### Overview of minimum direct gap, electron affinity and ionisation energy in films that contain phosphorus

The following 6 films that contain phosphorus were calculated with PBEsol+D3(BJ) in PySCF 2.15.1. The table gives their minimum direct gap, electron affinity and ionisation energy. Geometries come from a prior relaxation with PBEsol.

```
crystal,crystal structure,film,minimum direct gap (eV),electron affinity (eV),ionisation energy (eV)
Al3In2P5(11-20),R3m,4.0 Å,2.18,3.82,5.9
AlP(110),zinc blende,5.8 Å,0.43,5.48,5.8
AlGa2P3(100),I-4m2,7.7 Å,1.73,4.33,5.5
InP(110),zinc blende,4.2 Å,1.91,3.72,5.4
Al2AsP(11-20),R3m,9.9 Å,1.18,4.67,5.4
Al2In3As2P3(11-20),R3m,8.2 Å,1.52,4.17,5.4
```

In general, a larger electron affinity goes with a smaller minimum direct gap in this table. Al3In2P5(11-20) is an exception to this: its electron affinity is larger than that of InP(110) (3.82 eV against 3.72 eV), yet its minimum direct gap is larger (2.18 eV against 1.91 eV). Crystals that contain indium, 3 in total, average 3.90 eV in electron affinity, compared with 4.83 eV for the remaining ones. The electron affinity ranges from 3.72 eV for InP(110) to 5.48 eV for AlP(110).